### Crystals that contain aluminium: calculated formation energy and volume per atom

This entry collects formation energy and volume per atom for 18 crystals that contain aluminium. The values come from PBEsol calculations carried out in VASP.

| crystal | formation energy (eV/atom) | volume per atom (Å³) |
|---|---|---|
| Al4GeSb2Te (I-42m) | -0.13 | 27.98 |
| AlGaInAs2P (Pm) | -0.32 | 23.61 |
| Sc2AlN3 (R3) | -1.68 | 12.20 |
| AlGa4P5 (Imm2) | -0.44 | 20.18 |
| GaAl3N4 (Amm2) | -1.25 | 11.14 |
| Sc2AlInSe6 (R3) | -1.12 | 23.28 |
| YAlIn2N4 (P3m1) | -0.66 | 14.81 |
| YSc3Al2O9 (P3m1) | -3.19 | 10.61 |
| AlCuSO (R3m) | -1.10 | 12.28 |
| Sr3AlN3 (P6_3/m) | -0.91 | 18.82 |
| Hf3AlC2 (P6_3/mmc) | -0.87 | 14.97 |
| Ti2NbAl5 (Pmm2) | -0.39 | 15.74 |
| Al4NiPtIr2 (Pm) | -0.78 | 13.58 |
| AlB3Sb2As2 (Pm) | 0.31 | 18.30 |
| Hf3Ta3Al6C10 (P-3m1) | -0.48 | 11.36 |
| Al2AsP (P2_1/m) | -0.22 | 22.36 |
| Al3InSb2P2 (Fmm2) | -0.23 | 25.71 |
| Sr5Zn4Al (P4/mmm) | -0.13 | 28.27 |

As a rule, though not always, a higher formation energy comes with a larger volume per atom. Hf3Ta3Al6C10 and Sc2AlInSe6 run against this trend. The formation energy of Hf3Ta3Al6C10 is higher (-0.48 eV/atom versus -1.12 eV/atom), while its volume per atom is smaller (11.36 Å³ versus 23.28 Å³).

Comparing AlB3Sb2As2 with AlGaInAs2P gives a further exception. Although the formation energy is higher for AlB3Sb2As2 (0.31 eV/atom) than for AlGaInAs2P (-0.32 eV/atom), the volume per atom of AlB3Sb2As2 (18.30 Å³) is smaller than that of AlGaInAs2P (23.61 Å³). AlB3Sb2As2 has the highest formation energy in the table, at 0.31 eV/atom, while YSc3Al2O9 has the lowest, at -3.19 eV/atom. Sc2AlInSe6 and AlCuSO have almost the same formation energy (-1.12 eV/atom and -1.10 eV/atom) but clearly different values of volume per atom (23.28 Å³ and 12.28 Å³). It should be borne in mind that such calculations do not establish whether all of these crystals can be made. Some are only on paper.